### Minimum direct gap and electronic permittivity computed for crystals of four elements

We used the unnamed code with r2SCAN+D3(BJ)-ATM to calculate the minimum direct gap and electronic permittivity of 9 crystals of four elements, and the table summarizes what came out. The geometries used here come from earlier relaxations with r2SCAN. The mean atomic mass listed in the table is taken from the formula rather than from the calculations.

```
crystal             minimum direct gap (eV)  mean atomic mass (u)  electronic relative permittivity
Al2Ga2As3P (P-4m2)                    1.609                    56                               9.4
AlGaIn2P4 (Cm)                        1.655                    56                               9.0
CuCSN (P6_3mc)                        2.665                    30                               4.6
Mg2TiGeO6 (C2/m)                      2.852                    27                               4.4
Ga2SiGeO7 (Cm)                        3.573                    32                               3.3
Si2GeSnO8 (P1)                        3.920                    31                               2.6
Mg2SiGeO6 (C2/m)                      4.577                    25                               3.4
La2SiGeO7 (Cm)                        4.947                    45                               3.3
YScSi2O7 (C2)                         5.514                    27                               3.2
```

Al2Ga2As3P stands out with the highest electronic permittivity, 9.4, whereas the lowest value, 2.6, is found for Si2GeSnO8. There is a general tendency for the minimum direct gap to be smaller where the electronic permittivity is higher. A counterexample is La2SiGeO7, whose electronic permittivity (3.3) is higher than that of Si2GeSnO8 (2.6) but whose minimum direct gap (4.947 eV) is larger than the value for Si2GeSnO8 (3.920 eV).